The table below gives the volume per atom, formation energy and net spin moment per atom of 8 crystals that contain silver, calculated with PBE+U in VASP 6.6.1. The mean atomic mass is simply derived from the formula and is not a calculated result.

```
crystal       structure  volume per atom (Å³)  formation energy (eV/atom)  mean atomic mass (u)  net moment per atom (μB)
Gd3AgSnTe7         P6_3                 31.20                       −1.14                   133                      0.00
VAg5F8             C2/m                 16.51                       −1.77                    53                      0.14
VAlAg2O4           Imma                 11.29                       −1.76                    45                      0.00
Y2V3Ag2O10       I4/mmm                 12.74                       −2.45                    42                      0.15
Na2MnAgO3      P4_2/mnm                 13.56                       −1.45                    37                      0.54
TiMnAgO4           Pnma                 12.45                       −2.21                    39                      0.57
Mn4Co3AgO12         R-3                 10.07                       −1.49                    35                      1.00
Ni2Ag2O3     P2_12_12_1                 14.03                       −0.62                    54                      0.00
```

The mean net spin moment per atom is 0.70 μB for the 3 crystals that contain manganese, against 0.06 μB for the rest. There is a general tendency for the mean atomic mass to be lower where the net spin moment per atom is larger. For VAg5F8 and VAlAg2O4 the tendency is reversed. The net spin moment per atom is 0.14 μB for VAg5F8 and 0.00 μB for VAlAg2O4, while the mean atomic mass is 53 u and 45 u, so that the mean atomic mass of VAg5F8 is higher despite its larger net spin moment per atom.